Calculated maximum atomic spin moments of crystals with the spinel structure

We calculate the maximum atomic spin moments of 9 crystals with the spinel structure. We use LDA and run the calculations in Quantum ESPRESSO. The table below shows the results. The column of mean atomic mass needs no calculation. The formula determines it.

| crystal | mean atomic mass (u) | max. spin moment of an atom (μB) |
|---|---|---|
| MgMn2O4 | 28 | 1.7 |
| TiFe2O4 | 32 | 3.3 |
| TiCo2O4 | 33 | 0.7 |
| MgMn2Se4 | 64 | 2.2 |
| CdNi2O4 | 42 | 0.6 |
| Mg2VO4 | 23 | 0.7 |
| MnCo2O4 | 34 | 3.3 |
| ZnNi2O4 | 35 | 0.7 |
| MgMn2S4 | 37 | 1.9 |

Follow one element down its group: MgMn2O4 1.7 μB, MgMn2S4 1.9 μB, MgMn2Se4 2.2 μB. The maximum atomic spin moment rises at each step. The mean atomic mass neither rises nor falls in any clear way with the maximum atomic spin moment here. The mean maximum atomic spin moment is 2.3 μB for the 4 crystals that contain manganese and 1.2 μB for all others.